# Computed values for films with (10-11) faces: ionisation energy, electron affinity and band gap

Calculations with PBE0@PBE in GPAW 26.7.0 give the ionisation energy, electron affinity and band gap for each of the 8 films with (10-11) faces in the table. The crystal structures were relaxed beforehand with PBE.

```
crystal         crystal structure             film  ionisation energy (eV)  electron affinity (eV)  band gap (eV)
In2O3(10-11)                 R-3c            9.2 Å                   8.390                    5.45          2.938
ZnSnO3(10-11)                 R-3            8.9 Å                   8.642                    5.16          3.484
In2S3(10-11)                 R-3c            8.2 Å                   7.724                    4.86          2.860
NaSbO3(10-11)                 R-3            4.5 Å                   8.139                    3.36          4.780
Li2SnN2(10-11)              P-3m1            7.6 Å                   4.875                    2.24          2.640
MgSiO3(10-11)                 R-3            7.9 Å                   7.291                    1.73          5.564
Li2HfN2(10-11)              P-3m1            7.5 Å                   4.466                    1.70          2.768
C(10-11)                 P6_3/mmc  6.8 Å, H-capped                   4.471                    0.41          4.057
```

There is a general trend in the table. When the electron affinity is larger, the ionisation energy is in most cases higher as well. Not every pair follows the tendency. In2O3(10-11) has the larger electron affinity (5.45 eV, compared with 5.16 eV for ZnSnO3(10-11)), yet its ionisation energy is lower (8.390 eV, compared with 8.642 eV). Although MgSiO3(10-11) and Li2HfN2(10-11) are nearly equal in electron affinity, 1.73 eV against 1.70 eV, they differ clearly in ionisation energy, 7.291 eV against 4.466 eV. Of the crystals in the table, ZnSnO3(10-11) has the highest ionisation energy (8.642 eV) and Li2HfN2(10-11) has the lowest ionisation energy (4.466 eV).